### Density, mean nearest-neighbour distance and basal-plane product of resistivity and mean free path computed for crystals that contain palladium

Below are density, mean nearest-neighbour distance and basal-plane product of resistivity and mean free path of 11 crystals that contain palladium. All values were calculated with PBEsol using GPAW 26.7.0.

| crystal | structure | density (g/cm³) | mean nearest-neighbour distance (Å) | basal-plane product of resistivity and mean free path (×10⁻¹⁶ Ω m²) |
|---|---|---|---|---|
| Li2Pd | P6/mmm | 4.9 | 2.515 | 20.5 |
| Ti2Pd | I4/mmm | 7.2 | 2.711 | 10.3 |
| Pd2SiGe | P4/mmm | 8.8 | 2.617 | 9.1 |
| PdTe | NiAs type | 9.3 | 2.778 | 11.6 |
| InAuPdSb | P3m1 | 10.7 | 2.743 | 12.0 |
| InAuPdSn | P3m1 | 10.7 | 2.732 | 8.2 |
| PdIrO2 | R-3m | 11.1 | 2.013 | 17.5 |
| AgPd | R-3m | 11.5 | 2.794 | 7.6 |
| PdPtGe | I-4m2 | 12.7 | 2.519 | 17.6 |
| TaPd3 | I4/mmm | 13.9 | 2.742 | 14.1 |
| PdPt | R-3m | 17.0 | 2.749 | 4.0 |

A larger basal-plane product of resistivity and mean free path tends to go with a smaller mean nearest-neighbour distance in this set. PdTe and InAuPdSn go against this: PdTe has the larger basal-plane product of resistivity and mean free path (11.6 ×10⁻¹⁶ Ω m² against 8.2 ×10⁻¹⁶ Ω m²), yet its mean nearest-neighbour distance is larger, 2.778 Å against 2.732 Å. Another case is InAuPdSb against Pd2SiGe. The basal-plane product of resistivity and mean free path is 12.0 ×10⁻¹⁶ Ω m² for InAuPdSb and 9.1 ×10⁻¹⁶ Ω m² for Pd2SiGe, so InAuPdSb has the larger basal-plane product of resistivity and mean free path. Its mean nearest-neighbour distance, however, is larger, at 2.743 Å compared with 2.617 Å for Pd2SiGe. The basal-plane product of resistivity and mean free path ranges from 4.0 ×10⁻¹⁶ Ω m² for PdPt to 20.5 ×10⁻¹⁶ Ω m² for Li2Pd. PdIrO2 and PdPtGe have nearly the same basal-plane product of resistivity and mean free path, 17.5 ×10⁻¹⁶ Ω m² and 17.6 ×10⁻¹⁶ Ω m², but clearly different mean nearest-neighbour distances, 2.013 Å and 2.519 Å.